For 17 crystals of the Cu3Au type we tabulate the density and volume per atom. These are computed results, obtained with SevenNet-0 using SevenNet 0.13.0. The mean atomic mass in the table is not a calculated result. It follows directly from the chemical formula.

| crystal | density (g/cm³) | mean atomic mass (u) | volume per atom (Å³) |
|---|---|---|---|
| LiAl3 | 2.2 | 22.0 | 16.30 |
| ScAl3 | 3.0 | 31.5 | 17.46 |
| Al3Ni | 4.1 | 34.9 | 14.17 |
| Al3Cu | 4.0 | 36.1 | 15.02 |
| Ti3Mn | 5.4 | 49.6 | 15.31 |
| GaNi3 | 8.9 | 61.5 | 11.44 |
| Co3Pd | 9.7 | 70.8 | 12.10 |
| Cu3Sn | 8.9 | 77.3 | 14.48 |
| NiMo3 | 9.8 | 86.6 | 14.75 |
| Co3W | 12.8 | 90.2 | 11.68 |
| CoRh3 | 11.4 | 91.9 | 13.40 |
| NbAg3 | 9.5 | 104.1 | 18.18 |
| TaRh3 | 13.7 | 122.4 | 14.88 |
| LuPd3 | 12.0 | 123.6 | 17.08 |
| MnIr3 | 18.9 | 157.9 | 13.88 |
| SrBi3 | 9.1 | 178.6 | 32.62 |
| AuBi3 | 12.1 | 206.0 | 28.26 |

The density and the mean atomic mass tend to rise together: a higher density mostly goes with a higher mean atomic mass. One case running against this is Co3W, whose density (12.8 g/cm³) exceeds that of SrBi3 (9.1 g/cm³) while its mean atomic mass (90.2 u) is lower than that of SrBi3 (178.6 u). Although the atoms of SrBi3 are heavier, it is less dense than Co3W. The reason is that they take up more room: the volume per atom is 32.62 Å³ for SrBi3 against 11.68 Å³ for Co3W, and density is mean atomic mass divided by volume per atom. Of the crystals listed, MnIr3 has the highest density (18.9 g/cm³) and LiAl3 the lowest (2.2 g/cm³). The 4 crystals that contain aluminium have a mean density of 3.3 g/cm³, the others a mean of 10.9 g/cm³.